**Table of substitution energy and maximum gap near the Fermi level for point defects in crystals that contain sulfur**

This table holds substitution energy and maximum gap near the Fermi level for 7 point defects in crystals that contain sulfur. The values come from r2SCAN calculations run in VASP.

```
crystal     crystal structure                             defect  substitution energy (eV)  max. gap near the Fermi level (eV)
ZnS                  wurtzite         Na-doped, cell of 36 atoms                      1.34                                2.74
Mg2SeS                  P-4m2         As-doped, cell of 32 atoms                      3.26                                2.40
Zn5Se2S3                I-4m2         Bi-doped, cell of 50 atoms                      3.56                                1.71
Pt3Se4S2                    –  Te-doped, sheet, cell of 27 atoms                      0.17                                1.45
InAg2BiS4              Pmn2_1         Si-doped, cell of 32 atoms                      0.36                                1.08
ZnCd3Te2S2               Cmm2         Au-doped, cell of 32 atoms                      2.15                                0.81
Pb3SeS2                I4/mmm          P-doped, cell of 30 atoms                      2.03                                0.59
```

For these crystals, the substitution energy and the maximum gap near the Fermi level show no evident connection. The largest maximum gap near the Fermi level in the table belongs to Na-doped ZnS, at 2.74 eV. At the other end is P-doped Pb3SeS2, with 0.59 eV.

All defects here are neutral. Their energies are given for atoms exchanged with the pure elements.